Crystals that contain phosphorus: minimum direct gap, mean nearest-neighbour distance and density

The following table collects the calculated minimum direct gap, mean nearest-neighbour distance and density of 9 crystals that contain phosphorus. The calculations were carried out in the unnamed plane-wave code at the PBE level. Mean atomic masses are included for reference. They are fixed by the formula and are not calculated quantities. PBE usually gives volumes slightly larger than measured, and hence densities slightly too low.

| crystal | structure | minimum direct gap (eV) | mean nearest-neighbour distance (Å) | mean atomic mass (u) | density (g/cm³) |
|---|---|---|---|---|---|
| RbPH2O4 | P2_1/c | 5.2 | 1.46 | 23 | 2.670 |
| AlGa3B2P6 | Cm | 1.5 | 2.14 | 37 | 3.510 |
| Al2AsP | P-4m2 | 1.5 | 2.42 | 40 | 2.997 |
| GaInP2 | Pmn2_1 | 0.8 | 2.43 | 62 | 4.351 |
| Al2Ga2InAs2P3 | Cm | 1.1 | 2.43 | 55 | 3.991 |
| Al2Ga2As3P | R3m | 1.0 | 2.44 | 56 | 4.074 |
| Al5Sb2P3 | R3m | 0.4 | 2.46 | 47 | 3.220 |
| AlGaSbP | P3m1 | 0.2 | 2.47 | 62 | 4.128 |
| K4ZnP2 | R-3m | 1.0 | 2.85 | 41 | 1.927 |

Crystals with a higher mean atomic mass tend to have a higher density as well. Of K4ZnP2 and AlGa3B2P6, it is K4ZnP2 that has the higher mean atomic mass (41 u, against 37 u for AlGa3B2P6). Its density, however, is lower: 1.927 g/cm³ against 3.510 g/cm³. The atoms of K4ZnP2 take up more room than those of AlGa3B2P6, at 34.9 Å³ against 17.5 Å³ per atom. This is the reason why K4ZnP2 is less dense despite its heavier atoms. Averaged over the 5 crystals that contain gallium, the density is 4.011 g/cm³, compared with 2.704 g/cm³ for the others.